Calculated defect formation energy and maximum atomic spin moment of point defects in crystals that contain gallium

This table holds defect formation energy and maximum atomic spin moment for 6 point defects in crystals that contain gallium. The calculations used PBEsol as implemented in Quantum ESPRESSO 7.5.

| crystal | crystal structure | defect | defect formation energy (eV) | max. spin moment of an atom (μB) |
|---|---|---|---|---|
| MgScGaO4 | R3m | Sc vacancy, cell of 27 atoms | 13.73 | 0.54 |
| GaN | wurtzite | Ga vacancy, cell of 35 atoms | 7.56 | 0.47 |
| GaIn2N3 | Imm2 | Ga vacancy, cell of 29 atoms | 7.48 | 0.47 |
| GaIn3O6 | R3 | F interstitial, cell of 41 atoms | 0.79 | 0.14 |
| Sc2AlGaO6 | R3 | Al interstitial, cell of 41 atoms | 3.78 | 0.12 |
| MgAlGaO4 | R3m | Mg-on-Al antisite, cell of 28 atoms | 2.55 | 0.11 |

Of all crystals here, the Sc vacancy in MgScGaO4 has the highest defect formation energy (13.73 eV) and the F interstitial in GaIn3O6 the lowest defect formation energy (0.79 eV). A larger maximum atomic spin moment tends to go with a higher defect formation energy. Not all crystals follow this. The F interstitial in GaIn3O6 has a larger maximum atomic spin moment than the Al interstitial in Sc2AlGaO6, 0.14 μB against 0.12 μB. Its defect formation energy, 0.79 eV, is still lower than the 3.78 eV of the Al interstitial in Sc2AlGaO6. Defect energies are for neutral defects, with atoms exchanged with the pure elements.